## Surface energy and mean nearest-neighbour distance for films with (001) faces that contain silver

For 14 films with (001) faces that contain silver, the table reports surface energy and mean nearest-neighbour distance. All entries come from PET-OMAD-S calculations run in UPET.

```
crystal,crystal structure,film,surface energy (J/m²),mean nearest-neighbour distance (Å)
AgCl(001),rock salt,16.3 Å,0.183,2.6947
Ag(001),fcc,8.0 Å,1.151,2.8356
Ag2Au3(001),Immm,14.3 Å,1.196,2.8159
AgAu4(001),Immm,22.1 Å,1.161,2.8230
Al3Ag(001),C2/m,4.8 Å,0.852,2.6216
AgAu2Sn(001),Cmcm,9.8 Å,0.578,2.8780
Cu6Ag(001),C2/m,11.5 Å,2.081,2.4922
AgAu6(001),C2/m,12.7 Å,1.198,2.7813
BaAgO2(001),Cmcm,6.6 Å,0.722,2.1671
CuAgSn(001),I4/mmm,6.6 Å,0.706,2.7405
ZrAg(001),P4/nmm,6.5 Å,2.331,2.8465
MgAg2(001),Cmcm,9.5 Å,0.911,2.8286
AgP2(001),P2_1/c,7.1 Å,1.085,2.2373
Cu2AgSn(001),Cmcm,11.0 Å,0.931,2.6540
```

ZrAg(001) has the highest surface energy in the table, at 2.331 J/m², and AgCl(001) the lowest, at 0.183 J/m². Sorted by mean nearest-neighbour distance, the crystals fall in no recognizable order of surface energy. Ag(001) and ZrAg(001) have nearly the same mean nearest-neighbour distance (2.8356 Å and 2.8465 Å) but clearly different surface energy: 1.151 J/m² against 2.331 J/m².